## Density, minimum direct gap and volume per atom for a set of crystals of space group P6_3/mmc

The table lists density, minimum direct gap and volume per atom for 10 crystals of space group P6_3/mmc. All values were calculated with PW91 in SIESTA.

| crystal | density (g/cm³) | minimum direct gap (eV) | volume per atom (Å³) |
|---|---|---|---|
| InCuO2 | 6.052 | 0.49 | 14.430 |
| GaCuO2 | 6.003 | 1.41 | 11.430 |
| NaNbO2 | 5.466 | 1.60 | 11.232 |
| LiNbS2 | 4.211 | 1.56 | 16.164 |
| KNbS2 | 3.963 | 1.27 | 20.547 |
| ScN | 3.611 | 1.15 | 13.557 |
| GeO2 | 2.637 | 1.81 | 21.959 |
| Si | 2.238 | 0.95 | 20.839 |
| Na2S | 2.062 | 1.65 | 20.944 |
| SiO2 | 1.884 | 5.95 | 17.655 |

Where the density is higher, the volume per atom is usually smaller. One exception involves GeO2 and SiO2. Of the two, GeO2 has the higher density, 2.637 g/cm³ to 1.884 g/cm³. Its volume per atom, at 21.959 Å³, is larger than the 17.655 Å³ of SiO2. The volume per atom is larger for GeO2 than for SiO2. Yet GeO2 is the denser of the two. The reason is the mean atomic mass, 34.9 u for GeO2 against 20.0 u for SiO2. Since density is mass over volume per atom, this explains it.